# Calculated values: work function and surface energy of films that contain tantalum

For 12 films that contain tantalum, the work function and surface energy given below were calculated with PBEsol using VASP 6.6.1.

```
crystal	crystal structure	film	work function (eV)	surface energy (J/m²)
HfTa2Nb2C5(010)	Imm2	6.7 Å	3.490	1.755
ZrTaC2(110)	P4/mmm	9.1 Å	3.590	1.641
TiTaSi2(010)	P-6m2	8.7 Å	3.618	2.124
TaWN2(100)	Pmn2_1	4.6 Å	3.619	1.704
TaNbCN(11-20)	R-3m	6.3 Å	3.913	3.013
Ta5Nb(100)	P2/m	11.3 Å	4.067	2.907
TaW(100)	C2/m	11.2 Å	4.147	3.752
TaAl3(100)	I4/mmm	15.3 Å	4.385	2.144
TiTaRu2(110)	P4/mmm	4.3 Å	4.403	2.478
TaAlRu2(110)	P4/mmm	8.7 Å	4.746	2.671
TaNbSb2(010)	Imm2	3.7 Å	4.868	1.495
TaAs2(001)	C2/m	13.5 Å	5.024	2.059
```

Of all entries, the highest surface energy belongs to TaW(100) (3.752 J/m²) and the lowest surface energy to TaNbSb2(010) (1.495 J/m²). No consistent trend connects the surface energy with the work function in this table. TiTaSi2(010) and TaAl3(100) have nearly the same surface energy (2.124 J/m² and 2.144 J/m²) but clearly different values of the work function, at 3.618 eV and 4.385 eV.